Using GPAW with LDA, we computed mean nearest-neighbour distance and density for 12 crystals that contain titanium. The values follow. The mean atomic mass is taken from the formula rather than computed.

```
crystal	mean atomic mass (u)	mean nearest-neighbour distance (Å)	density (g/cm³)
TiAu4 (I4/m)	167.1	2.78	16.989
LuTiRu2 (Heusler)	106.2	2.71	11.465
TiTa (P3m1)	114.4	2.83	11.262
TiIrSb (half-Heusler)	120.6	2.62	10.828
TiMo3 (Cmmm)	83.9	2.67	9.305
Hf2TiAlC4 (Pmmm)	60.0	2.20	9.063
TiInN2 (P4/mmm)	47.7	2.18	7.335
Zr3Ti3SiGe2 (P-62m)	65.6	2.64	6.398
BaSrTi2O6 (Fm-3m)	41.7	2.11	5.806
Mg2TiSnO6 (Pmm2)	31.1	1.91	4.126
TiSi (rock salt)	38.0	2.50	4.037
TiGeO4 (P6_3mc)	30.7	1.75	2.279
```

The largest mean nearest-neighbour distance belongs to TiTa (2.83 Å), the smallest to TiGeO4 (1.75 Å). Where the mean nearest-neighbour distance is larger, the mean atomic mass is usually higher too. Compared with TiIrSb, LuTiRu2 has a larger mean nearest-neighbour distance (2.71 Å, 2.62 Å) and still a lower mean atomic mass (106.2 u, 120.6 u). In a further exception, the mean nearest-neighbour distance of TiSi is larger than that of TiInN2, 2.50 Å against 2.18 Å, while its mean atomic mass is lower, 38.0 u against 47.7 u. Although TiIrSb and Zr3Ti3SiGe2 nearly match in mean nearest-neighbour distance (2.62 Å against 2.64 Å), their mean atomic masses are clearly apart, 120.6 u against 65.6 u.

With LDA, volumes usually come out slightly smaller than measured and densities slightly too high.